We calculated the density, lattice parameter a and density of states near the Fermi level of 6 crystals of space group F-43m that contain molybdenum with PBE in SIESTA. The table gives the values. Unlike the other columns, the mean atomic mass did not come from the calculations. It followed directly from the formula.

```json
[
  {"crystal": "AlNiWMo", "density (g/cm³)": 10.5, "a (Å)": 6.14, "mean atomic mass (u)": 91, "DOS within 0.2 eV of the Fermi level (states/eV per atom)": 0.85},
  {"crystal": "TiNiWMo", "density (g/cm³)": 10.8, "a (Å)": 6.19, "mean atomic mass (u)": 97, "DOS within 0.2 eV of the Fermi level (states/eV per atom)": 1.28},
  {"crystal": "NbNiWMo", "density (g/cm³)": 11.7, "a (Å)": 6.26, "mean atomic mass (u)": 108, "DOS within 0.2 eV of the Fermi level (states/eV per atom)": 1.23},
  {"crystal": "TaRuWMo", "density (g/cm³)": 14.6, "a (Å)": 6.34, "mean atomic mass (u)": 140, "DOS within 0.2 eV of the Fermi level (states/eV per atom)": 0.79},
  {"crystal": "TaWMo2", "density (g/cm³)": 14.1, "a (Å)": 6.41, "mean atomic mass (u)": 139, "DOS within 0.2 eV of the Fermi level (states/eV per atom)": 0.44},
  {"crystal": "ZrHfMo4", "density (g/cm³)": 9.9, "a (Å)": 7.60, "mean atomic mass (u)": 109, "DOS within 0.2 eV of the Fermi level (states/eV per atom)": 0.55}
]
```

Crystals with a higher density mostly had a higher mean atomic mass as well. TiNiWMo did not follow this tendency. Its density was higher than that of ZrHfMo4 (10.8 g/cm³ against 9.9 g/cm³), yet its mean atomic mass was lower, at 97 u against 109 u. We traced the lower density of ZrHfMo4 to its volume per atom of 18.313 Å³, against 14.816 Å³ for TiNiWMo. Its heavier atoms were not enough to offset this. In this set, the density was highest for TaRuWMo, with 14.6 g/cm³, and lowest for ZrHfMo4, with 9.9 g/cm³. The 3 crystals that contain nickel had a mean density of 11.0 g/cm³, against 12.9 g/cm³ for the remaining crystals.